The rows hold 10 crystals of space group R3m. Their minimum direct gaps are calculated values, obtained with optB88-vdW in SIESTA. PBE was used for the relaxation that preceded these calculations. The mean atomic mass is not a calculated result. It follows from the formula.

\begin{tabular}{lrr}
\hline
crystal & mean atomic mass (u) & minimum direct gap (eV) \\
\hline
LiScS2 & 29.0 & 2.575 \\
ScZnGaO4 & 34.9 & 2.363 \\
Al2Ga3P5 & 41.8 & 1.746 \\
LiAlS2 & 24.5 & 1.621 \\
Zn5Se4S & 67.5 & 1.290 \\
LuAgPF & 83.2 & 0.742 \\
LiGaS2 & 35.2 & 0.633 \\
Al5Sb2P3 & 47.1 & 0.628 \\
LuCuPF & 72.1 & 0.609 \\
Zn2Cd2Te3Se & 102.2 & 0.415 \\
\hline
\end{tabular}

At the top for minimum direct gap stands LiScS2, with 2.575 eV. At the bottom stands Zn2Cd2Te3Se, with 0.415 eV. Sort the rows by minimum direct gap, and the mean atomic mass mostly falls. One exception is ScZnGaO4. Its minimum direct gap is larger than that of LiAlS2, 2.363 eV against 1.621 eV. Yet its mean atomic mass is higher, 34.9 u against 24.5 u.